For 8 crystals of space group P-62m that contain rhodium, the formation energy, density and lattice parameter a were calculated with SevenNet-l3i5 using SevenNet, and the results are given in the following table. The mean atomic mass given in the table was not a result of the calculations but followed from the chemical formula.

```
crystal,formation energy (eV/atom),mean atomic mass (u),density (g/cm³),a (Å)
HfRhGe,-0.891,118.0,11.768,6.629
FeRhGe,-0.301,77.1,8.861,6.524
CuRhP,-0.288,65.8,8.624,5.990
MnRhGe,-0.404,76.8,8.529,6.600
Co2NiRhP2,-0.509,56.9,8.145,6.088
FeRhSi,-0.505,62.3,7.618,6.344
Zr3Al3PdRh2,-0.838,74.1,6.988,7.441
Sc6RhTe2,-0.821,69.8,5.214,7.811
```

Of the crystals in the table, Sc6RhTe2 had the largest lattice parameter a, at 7.811 Å, and CuRhP the smallest, at 5.990 Å. The table showed a tendency for the lattice parameter a to be smaller in crystals where the formation energy was higher.

This tendency did not hold for FeRhGe and Co2NiRhP2. Although FeRhGe had the higher formation energy (-0.301 eV/atom against -0.509 eV/atom), its lattice parameter a of 6.524 Å was larger than the 6.088 Å of Co2NiRhP2. Another such case was found for Sc6RhTe2 and HfRhGe. Of the two, Sc6RhTe2 had the higher formation energy, at -0.821 eV/atom compared with -0.891 eV/atom for HfRhGe, but its lattice parameter a was larger, at 7.811 Å against 6.629 Å.